### Comparison of crystals of two elements by density of states near the Fermi level and maximum zone-centre phonon frequency without LO shift

The 11 crystals of two elements in the table were treated with WC in SIESTA, and their density of states near the Fermi level and maximum zone-centre phonon frequency without LO shift are given as calculated.

```
crystal,DOS within 0.2 eV of the Fermi level (states/eV per atom),"max. phonon at Γ, no LO shift (cm⁻¹)"
Zn2Si (antifluorite),0.210,266.5
LiAl (Fd-3m),0.181,389.4
ScAl2 (cubic Laves),0.614,484.4
BaIn3 (Cu3Au type),0.616,120.7
InAu2 (P6_3/mmc),0.244,169.8
LiIn (Fd-3m),0.201,290.1
RhSn (NiAs type),0.382,203.8
LiSi2 (CdI2 type),0.391,483.5
CoCu (CsCl type),0.849,284.9
ScS (rock salt),0.504,321.0
TaNb2 (cubic Laves),0.750,362.7
```

No crystal in the table exceeds ScAl2 in maximum zone-centre phonon frequency without LO shift, at 484.4 cm⁻¹, and none falls below BaIn3, at 120.7 cm⁻¹. Ranked by maximum zone-centre phonon frequency without LO shift, the crystals show no orderly sequence in density of states near the Fermi level. A mean maximum zone-centre phonon frequency without LO shift of 193.5 cm⁻¹ is found for the 3 crystals that contain indium, compared with 349.5 cm⁻¹ for all others. LiIn and CoCu have nearly the same maximum zone-centre phonon frequency without LO shift, 290.1 cm⁻¹ and 284.9 cm⁻¹, but clearly different values of density of states near the Fermi level, 0.201 states/eV per atom and 0.849 states/eV per atom.